For 9 crystals of space group P6_3/mmc, the mean nearest-neighbour distance and formation energy given below were calculated with PBEsol in GPAW 26.7.0.

```
crystal  mean nearest-neighbour distance (Å)  formation energy (eV/atom)
Ga3Au                                   2.78                       -0.05
OsB2                                    1.97                       -0.24
LuYO3                                   2.17                       -3.56
BaAuAs                                  2.90                       -0.93
InAgAu                                  2.77                       -0.07
Zn3Al                                   2.70                        0.05
Be2Fe                                   2.17                       -0.28
NbCo2                                   2.48                       -0.20
OsSi                                    2.34                        0.49
```

No consistent trend links the formation energy to the mean nearest-neighbour distance here. At the top of the formation energy scale stands OsSi with 0.49 eV/atom, at the bottom LuYO3 with -3.56 eV/atom.